Using SIESTA with revPBE, we computed the band gap, ionisation energy and electron affinity of 10 films that contain oxygen, and the table reports the results. The crystal structures had been relaxed with PBEsol before these calculations.

| crystal | crystal structure | film | band gap (eV) | ionisation energy (eV) | electron affinity (eV) |
|---|---|---|---|---|---|
| LuYO3(11-20) | P3m1 | 7.2 Å | 3.06 | 3.99 | 0.9 |
| InCuO2(11-20) | R-3m | 6.6 Å | 0.43 | 4.41 | 4.0 |
| Na2LiN3O6(010) | Imm2 | 5.1 Å | 2.35 | 4.76 | 2.4 |
| HfO2(100) | P4_2/nmc | 8.9 Å | 3.45 | 4.80 | 1.3 |
| HfSiO4(100) | Pmn2_1 | 8.9 Å | 3.24 | 5.37 | 2.1 |
| BaScIO2(100) | Cmcm | 12.1 Å | 1.84 | 5.64 | 3.8 |
| Si5Se2O8(10-10) | – | 7 Å, Se at the surface | 1.33 | 5.88 | 4.6 |
| InHO2(100) | Pmn2_1 | 8.2 Å | 1.64 | 5.97 | 4.3 |
| Lu2Si2O7(110) | C2/m | 10.6 Å | 4.41 | 6.35 | 1.9 |
| SiO2(10-10) | – | 7 Å, O at the surface | 2.04 | 7.28 | 5.2 |

Of all entries, Lu2Si2O7(110) shows the largest band gap and InCuO2(11-20) the smallest, at 4.41 eV and 0.43 eV respectively. A larger electron affinity is mostly accompanied by a smaller band gap in this set, though not in every case. SiO2(10-10) runs against this trend. Its electron affinity is larger than that of InCuO2(11-20) (5.2 eV against 4.0 eV), yet its band gap is larger (2.04 eV against 0.43 eV). Lu2Si2O7(110) and LuYO3(11-20) also depart from the trend. Although Lu2Si2O7(110) has the larger electron affinity of the two, 1.9 eV compared with 0.9 eV, its band gap is larger, 4.41 eV against 3.06 eV.